For 10 crystals that contain selenium, we calculated shear modulus and bulk modulus with PBEsol as implemented in Quantum ESPRESSO 7.5, and the results are collected below.

```
crystal    structure  shear modulus (GPa)  bulk modulus (GPa)
HfSnSe        P4/nmm                 55.9               108.3
La4PSe3        Pm-3m                 41.2                79.6
Mg3ZnSeS3      Pm-3m                 50.4                77.7
ZnHgSe2         P3m1                 18.7                55.9
HgCdSe2       Pmn2_1                 14.5                51.8
SrCa3Se4       Pm-3m                 33.0                50.3
MgCdSe2          R3m                 15.0                49.4
BaSe3        P-42_1m                 23.2                36.1
In2CdSe4         I-4                 15.6                29.8
In2Se3          Imm2                 13.3                25.0
```

There is a clear tendency in the table for a higher shear modulus to come with a higher bulk modulus. Look at BaSe3 and HgCdSe2 to see that the rule is not strict: BaSe3 has a higher shear modulus (23.2 GPa against 14.5 GPa), but a lower bulk modulus (36.1 GPa against 51.8 GPa). The same thing happens with SrCa3Se4 and ZnHgSe2. Here SrCa3Se4 has the higher shear modulus, 33.0 GPa against 18.7 GPa, yet its bulk modulus is lower: 50.3 GPa for SrCa3Se4 and 55.9 GPa for ZnHgSe2. For the bulk modulus, the extremes are HfSnSe (108.3 GPa) and In2Se3 (25.0 GPa).